## Crystals that contain vanadium compared by shear modulus, elastic constant C44 and volume per atom

Below are calculated values of shear modulus, elastic constant C44 and volume per atom for 11 crystals that contain vanadium. The calculations used PET-OMat-S in UPET. The mean atomic mass is given for reference. It follows from the formula alone.

```
crystal,shear modulus (GPa),C44 (GPa),mean atomic mass (u),volume per atom (Å³)
VInC2 (P6_3mc),41.2,32,47.4,14.062
ZrTiVC2 (R3m),67.0,32,42.8,12.608
TiVC (P3m1),59.9,36,36.9,11.979
TiVMnFe (P4mm),95.3,71,52.4,12.381
VNiSi (half-Heusler),72.5,82,45.9,13.636
Ta2VOs (Heusler),93.7,83,150.8,15.915
Ta2VN3 (P-6),149.4,150,75.8,10.837
V2PSe (P-6m2),91.6,159,53.0,14.545
Zr2Hf2NbVN6 (P3m1),124.7,168,63.9,11.293
VB2 (P6/mmm),232.6,211,24.2,7.862
TiV2MoN4 (P3m1),225.7,224,37.7,9.273
```

Sorting by elastic constant C44 roughly sorts by shear modulus in the same direction. The match is not exact. V2PSe and TiVMnFe do not fit the tendency. The elastic constant C44 is 159 GPa for V2PSe and 71 GPa for TiVMnFe. The shear modulus is 91.6 GPa for V2PSe and 95.3 GPa for TiVMnFe, so the shear modulus of V2PSe is lower. Split the table into the 3 crystals that contain carbon and the rest. The mean elastic constant C44 is 33 GPa for the first group and 144 GPa for the second.